# Results for crystals of space group C2/m: band gap and volume per atom

Calculations with LDA, run in CP2K, provide the band gap and volume per atom of the 7 crystals of space group C2/m below. The formula of each crystal fixes its mean atomic mass, so this column is not a calculated result.

```json
[
  {"crystal": "As4Te3S3", "mean atomic mass (u)": 77.87, "band gap (eV)": 0.0, "volume per atom (Å³)": 23.817},
  {"crystal": "GaCuI4", "mean atomic mass (u)": 106.81, "band gap (eV)": 0.0, "volume per atom (Å³)": 29.818},
  {"crystal": "AlGaInTe3", "mean atomic mass (u)": 99.05, "band gap (eV)": 0.0, "volume per atom (Å³)": 25.770},
  {"crystal": "CrPSe4", "mean atomic mass (u)": 66.48, "band gap (eV)": 0.0, "volume per atom (Å³)": 21.948},
  {"crystal": "Cd3SiGe2N6", "mean atomic mass (u)": 49.55, "band gap (eV)": 0.8, "volume per atom (Å³)": 10.418},
  {"crystal": "V2Cd2O7", "mean atomic mass (u)": 39.88, "band gap (eV)": 2.3, "volume per atom (Å³)": 13.610},
  {"crystal": "Sc4GeO8", "mean atomic mass (u)": 29.27, "band gap (eV)": 3.5, "volume per atom (Å³)": 11.423}
]
```

The table places GaCuI4 at the top in volume per atom with 29.818 Å³ and Cd3SiGe2N6 at the bottom with 10.418 Å³. The table shows a tendency for the mean atomic mass to be higher when the volume per atom is larger. Against the trend, the mean atomic mass of V2Cd2O7 is lower than that of Cd3SiGe2N6, 39.88 u against 49.55 u, although its volume per atom is larger, 13.610 Å³ against 10.418 Å³.